This table lists the formation energy, mean nearest-neighbour distance and density of 17 crystals that contain selenium, which I calculated with optB88-vdW in CP2K 2026.2. Unlike the other columns, the mean atomic mass needs no calculation beyond the formula.

| crystal | structure | formation energy (eV/atom) | mean nearest-neighbour distance (Å) | density (g/cm³) | mean atomic mass (u) |
|---|---|---|---|---|---|
| Pb4Te2SeS | P2/m | -0.558 | 3.146 | 7.6 | 149.38 |
| Pb2SeS | P4/mmm | -0.678 | 3.083 | 7.4 | 131.36 |
| Sb2TeSe | P3m1 | -0.154 | 3.007 | 5.9 | 112.52 |
| ZrSn2Se6 | C2/m | -0.627 | 2.747 | 5.4 | 89.16 |
| Ti2Te3Se | P2_1/m | -0.842 | 2.720 | 5.6 | 92.92 |
| TiTeSe | P-6m2 | -0.862 | 2.711 | 5.5 | 84.81 |
| HfSe2 | P6_3/mmc | -1.242 | 2.710 | 7.2 | 112.14 |
| V3WTe7Se | Pm | -0.295 | 2.691 | 7.1 | 109.07 |
| Sc2GaInSe6 | P-3m1 | -0.968 | 2.667 | 4.7 | 74.83 |
| PtSnSe4 | P-3m1 | -0.320 | 2.666 | 7.2 | 104.95 |
| ZrSn2Se3S3 | Cm | -0.731 | 2.632 | 4.8 | 73.53 |
| ZrSeS | P3m1 | -1.622 | 2.625 | 4.6 | 67.42 |
| Ge5Se7S3 | P3m1 | -0.162 | 2.569 | 4.9 | 67.48 |
| LiInSe2 | P-4m2 | -0.897 | 2.558 | 4.4 | 69.93 |
| NbMo3Se3S5 | P3m1 | -0.944 | 2.493 | 5.4 | 64.83 |
| WMoSe2S2 | P3m1 | -0.840 | 2.472 | 7.0 | 83.64 |
| TiWSeS3 | P3m1 | -1.106 | 2.457 | 5.7 | 67.81 |

- As a rule, the mean nearest-neighbour distance is larger where the mean atomic mass is higher, though not in every case.
- Against this tendency, the mean nearest-neighbour distance of WMoSe2S2 (2.472 Å) is smaller than that of ZrSeS (2.625 Å), although WMoSe2S2 has a higher mean atomic mass (83.64 u against 67.42 u).
- I see the same kind of exception for HfSe2 and ZrSn2Se6. With 112.14 u, HfSe2 has a higher mean atomic mass than ZrSn2Se6 with 89.16 u, but its mean nearest-neighbour distance of 2.710 Å is smaller than the 2.747 Å of ZrSn2Se6.
- The mean nearest-neighbour distance ranges from 2.457 Å for TiWSeS3 up to 3.146 Å for Pb4Te2SeS.